The lattice parameter a, shear modulus and bulk modulus below are computed values. We got them with PBE in VASP, for 14 crystals of space group Pmm2 that contain sulfur. The mean atomic mass is just the formula, worked out. No calculation needed.

```
crystal      a (Å)  shear modulus (GPa)  bulk modulus (GPa)  mean atomic mass (u)
CdHg3Te3S     4.59                   13               36.88                   141
CdHgTeS       4.47                   13               42.32                   118
Cd2Hg2SeS3    4.27                   16               49.62                   100
Mg2CdHgTe3S   4.55                   14               36.63                    97
ZnCd3Te2SeS   4.39                   16               43.56                    96
Cd4TeSe2S     4.41                   15               43.90                    96
ZnCdHg2SeS3   4.16                   18               52.44                    94
ZnHgSeS       4.09                   20               53.69                    94
MgPbSeS       4.23                   21               37.20                    86
Zn3CdTe2SeS   4.26                   22               48.39                    84
Cd4TeS3       4.32                   16               48.00                    84
Zn4Te2SeS     4.17                   25               51.40                    78
ZnCdSeS       4.08                   22               55.29                    72
CaCdSeS       4.39                    8               41.37                    66
```

Now compare the lattice parameter a with the shear modulus. A larger lattice parameter a mostly comes with a lower shear modulus. But look at Mg2CdHgTe3S and CaCdSeS. Mg2CdHgTe3S has the larger lattice parameter a, 4.55 Å against 4.39 Å. Yet its shear modulus is higher: 14 GPa against 8 GPa. One more case is Zn3CdTe2SeS against ZnCdHg2SeS3. The lattice parameter a goes 4.26 Å for Zn3CdTe2SeS and 4.16 Å for ZnCdHg2SeS3. The shear modulus goes 22 GPa for Zn3CdTe2SeS and 18 GPa for ZnCdHg2SeS3. So Zn3CdTe2SeS has the larger lattice parameter a, but its shear modulus is higher. For the shear modulus, the two ends are Zn4Te2SeS at 25 GPa and CaCdSeS at 8 GPa. Here's a pair worth a look. Lattice parameter a: 4.41 Å for Cd4TeSe2S, 4.39 Å for CaCdSeS. Close. Shear modulus: 15 GPa and 8 GPa. Not close.